## Crystals of space group Pmm2 that contain carbon and their formation energy, band gap, density and volume per atom

We calculated the formation energy, band gap, density and volume per atom of 6 crystals of space group Pmm2 that contain carbon with PBEsol, using GPAW. The results are given in the table.

| crystal | formation energy (eV/atom) | band gap (eV) | density (g/cm³) | volume per atom (Å³) |
|---|---|---|---|---|
| Si3GeC4 | −0.0871 | 1.307 | 3.941 | 10.79 |
| TaWCN | −0.7516 | 0.000 | 15.468 | 10.49 |
| Si3PbC4 | 0.2668 | 0.785 | 5.900 | 11.94 |
| VWC2 | −0.1557 | 0.000 | 11.056 | 9.72 |
| Si3SnC4 | 0.0632 | 0.835 | 4.497 | 11.59 |
| TaSi3Ge3C | 0.2446 | 0.000 | 6.604 | 15.56 |

Going down the group, the band gap drops step by step: Si3GeC4 1.307 eV, Si3SnC4 0.835 eV, Si3PbC4 0.785 eV. The band gap tends to be smaller in crystals whose density is higher.

Band gaps calculated with PBEsol are usually smaller than measured ones.